# Crystals that contain tantalum, computed density of states near the Fermi level and formation energy

For 12 crystals that contain tantalum, the density of states near the Fermi level and formation energy were calculated with PBE using CP2K 2026.2. The results are collected in the following table. The mean atomic mass listed in the table is not a calculated result. It follows directly from the chemical formula.

| crystal | structure | mean atomic mass (u) | DOS within 0.2 eV of the Fermi level (states/eV per atom) | formation energy (eV/atom) |
|---|---|---|---|---|
| Ta2SiPb | Pmn2_1 | 149.30 | 0.515 | 0.393 |
| ScTaMo4 | F-43m | 101.62 | 0.505 | -0.014 |
| TaW6Mo | P2/m | 172.49 | 0.425 | -0.041 |
| Ta2MoC3 | I4/mmm | 82.31 | 0.377 | -0.442 |
| TaP | NiAs type | 105.96 | 0.370 | -0.918 |
| TiTaB2 | R-3m | 62.61 | 0.362 | -0.549 |
| TiTaCN | P4/mmm | 63.71 | 0.354 | -1.134 |
| HfTa2Nb2C5 | Imm2 | 78.63 | 0.293 | -0.758 |
| TiTaSi3Ge | C2 | 64.28 | 0.277 | -0.417 |
| Ti2TaC3 | Immm | 52.12 | 0.271 | -0.918 |
| BaTaO3 | cubic perovskite | 73.26 | 0.241 | -2.924 |
| Ta2WCN2 | P3m1 | 97.63 | 0.103 | -0.870 |

Crystals with a higher formation energy tend to have a higher density of states near the Fermi level as well. TiTaSi3Ge and TaP run against this tendency. TiTaSi3Ge has the higher formation energy of the two (-0.417 eV/atom against -0.918 eV/atom), yet its density of states near the Fermi level is lower (0.277 states/eV per atom against 0.370 states/eV per atom). Averaged over the 3 crystals that contain molybdenum, the density of states near the Fermi level is 0.436 states/eV per atom. For the others the average is 0.310 states/eV per atom.